# Calculated distance to the site's neighbours and change in volume per atom of point defects in crystals that contain tin

Each row is one of 12 point defects in crystals that contain tin, and the columns give its distance to the site's neighbours and change in volume per atom as calculated with SevenNet-0+D3(BJ) using SevenNet.

```
crystal     crystal structure                                         defect  mean distance to neighbours (Å)  change in volume (%)
SrSnO3                   Pnma                     Al-doped, cell of 40 atoms                            1.972                 -2.34
Sn2SeS3                  P3m1                     Ga-doped, cell of 36 atoms                            2.498                 -1.06
Hf2SnSe6                P-3m1                     As-doped, cell of 36 atoms                            2.688                 -0.94
SiSn                 wurtzite                     Co-doped, cell of 36 atoms                            2.459                 -0.80
TiSn2Se6                P-3m1                     Sb-doped, cell of 36 atoms                            2.728                 -0.03
Si2Ge3SnN8                 Pm                                       11.1% Al                            1.884                  0.25
ZrSn3S8                  R-3m                                       3.12% Sb                            2.943                  0.63
Ca2SnO4                  Pbam                      C-doped, cell of 56 atoms                            2.067                  0.76
TiSn2Se2S4                 Cm                                       16.7% Cl                            2.638                  0.85
SnF4                   I4/mmm  5% O, +0.8% biaxial strain in the (001) plane                            1.997                  1.15
TiSnSe2S2                P3m1                     As-doped, cell of 24 atoms                            2.612                  1.23
GeSn3O8                  Pmmm                      F-doped, cell of 24 atoms                            2.155                  2.53
```

Sorting by change in volume per atom does not sort the crystals by distance to the site's neighbours in any clear way, so the two seem unrelated in this table. Among these crystals, Al-doped SrSnO3 has the smallest change in volume per atom (-2.34 %) and F-doped GeSn3O8 the largest (2.53 %).